For 17 films that contain fluorine, the table gives the minimum direct gap and electron affinity. These are calculated values, obtained with r2SCAN in VASP 6.6.1.

```
crystal        crystal structure                              film  minimum direct gap (eV)  electron affinity (eV)
H4NF(10-10)               P6_3mc                             3.8 Å                      6.6                    0.49
RbSbF6(11-20)                R-3                             3.9 Å                      6.6                    3.46
CsAsF6(11-20)                R-3                            11.1 Å                      6.6                    3.17
CdF2(111)               fluorite                            15.6 Å                      4.1                    4.76
CaF2(010)                 Pmc2_1                             8.3 Å                      6.4                    1.93
NaBiF4(11-20)               R-3m                             4.0 Å                      5.1                    2.04
CaZnF4(001)               I4_1/a                             5.5 Å                      5.8                    2.68
ZnF2(110)                 rutile                             6.8 Å                      4.0                    4.70
Si2Ge2F(0001)                  –  13 Å, H-capped, F at the surface                      0.9                    6.71
NaBiF6(001)                Fm-3m                             8.6 Å                      3.8                    6.77
RbNaF2(110)               P4/mmm                            13.2 Å                      5.3                    0.51
RbAsF6(11-20)                R-3                            11.4 Å                      6.4                    3.47
NaBF4(001)                  Cmcm                             3.5 Å                      8.9                    1.03
Si3F(111)                      –   9 Å, H-capped, F at the surface                      1.6                    5.66
Rb2SiF6(110)               Fm-3m                            11.9 Å                      7.7                    0.81
LuOF(0001)                  R-3m                            18.6 Å                      5.4                    1.65
SrF2(111)               fluorite                             9.9 Å                      7.3                    0.89
```

- In most of the table, the electron affinity falls as the minimum direct gap rises, so that a larger minimum direct gap tends to come with a smaller electron affinity.
- RbSbF6(11-20) and RbNaF2(110) go against the tendency. Although the minimum direct gap of RbSbF6(11-20) is larger (6.6 eV versus 5.3 eV), its electron affinity is larger than that of RbNaF2(110) (3.46 eV versus 0.51 eV).
- The electron affinity is largest for NaBiF6(001), at 6.77 eV, and smallest for H4NF(10-10), at 0.49 eV.